Films that contain tungsten and their calculated density of states near the Fermi level and work function

For 14 films that contain tungsten the table gives density of states near the Fermi level and work function. The numbers were calculated with r2SCAN+SOC, run in the unnamed code. Before these calculations, the structures had been relaxed with PBE.

| crystal | crystal structure | film | DOS within 0.2 eV of the Fermi level (states/eV per atom) | work function (eV) |
|---|---|---|---|---|
| TaPtWSi2Ge(100) | – | 8 Å, Pt at the surface | 0.6 | 4.8 |
| Tl2WCl6(111) | Fm-3m | 5.8 Å | 1.1 | 4.6 |
| Ti3WCN(010) | Imm2 | 6.4 Å | 0.5 | 3.6 |
| Nb3W4Mo11(100) | – | 8 Å, W at the surface | 0.7 | 4.2 |
| WSi3C4(11-20) | P3m1 | 7.8 Å | 0.2 | 4.8 |
| ZrWSi2(010) | Pmc2_1 | 10.0 Å | 0.6 | 3.5 |
| W2Mo5(001) | C2/m | 5.2 Å | 1.2 | 3.7 |
| CoWP(001) | Pnma | 6.7 Å | 0.6 | 4.3 |
| VWMoSi6(100) | Fmm2 | 9.1 Å | 0.6 | 4.2 |
| W5Mo(010) | Cmmm | 4.5 Å | 0.9 | 4.7 |
| TiAl4W(010) | Amm2 | 5.8 Å | 0.7 | 4.3 |
| Ti3WC4(11-20) | R-3m | 7.7 Å | 0.3 | 4.0 |
| TaWSi2GeSn(100) | – | 8 Å, Sn at the surface | 0.5 | 4.7 |
| TiW2(100) | C2/m | 7.8 Å | 1.0 | 3.7 |

There is no clear pattern between density of states near the Fermi level and work function across these crystals. The mean work function is 3.9 eV for the 4 crystals that contain titanium and 4.3 eV for all the others.